# Table of electron affinity, ionisation energy and band gap for films with (001) faces

Here we list electron affinity, ionisation energy and band gap for 12 films with (001) faces. The calculations used HSE06@PBE and were run in GPAW. The structures used here come from an earlier relaxation with PBE.

| crystal | crystal structure | film | electron affinity (eV) | ionisation energy (eV) | band gap (eV) |
|---|---|---|---|---|---|
| MgF2(001) | rutile | 4.6 Å | 1.70 | 9.454 | 7.8 |
| MgTa2O6(001) | P4_2/mnm | 9.3 Å | 4.29 | 8.899 | 4.6 |
| MgSiO3(001) | Pnma | 9.7 Å | 2.88 | 8.069 | 5.2 |
| PbF2(001) | Pnma | 3.9 Å | 2.17 | 7.848 | 5.7 |
| PbCO3(001) | Pnma | 8.6 Å | 2.34 | 7.288 | 5.0 |
| KBr(001) | rock salt | 6.7 Å | 1.42 | 6.841 | 5.4 |
| ZnP2(001) | P2_1/c | 3.7 Å | 4.30 | 5.748 | 1.5 |
| Si(001) | C2/m | 11.1 Å, H-capped | 3.58 | 5.375 | 1.8 |
| CdAs(001) | Pbca | 4.1 Å | 3.41 | 4.984 | 1.6 |
| PbS(001) | rock salt | 18.1 Å | 3.27 | 4.830 | 1.6 |
| Si2Ge(001) | C2/m | 19.2 Å, H-capped | 3.43 | 4.810 | 1.4 |
| RbH(001) | rock salt | 6.0 Å | 0.61 | 4.245 | 3.6 |

The electron affinity is largest for ZnP2(001) and smallest for RbH(001). The values are 4.30 eV and 0.61 eV. In most cases, the band gap is smaller where the electron affinity is larger. This is a tendency, not a rule.

MgTa2O6(001) is an exception. Its electron affinity is larger than that of PbS(001) (4.29 eV against 3.27 eV). Yet its band gap is larger: 4.6 eV against 1.6 eV. Likewise, MgSiO3(001) has a larger electron affinity than RbH(001), 2.88 eV against 0.61 eV, but a larger band gap, 5.2 eV against 3.6 eV. MgTa2O6(001) and ZnP2(001) have nearly the same electron affinity (4.29 eV and 4.30 eV). Their band gap differs clearly: 4.6 eV against 1.5 eV.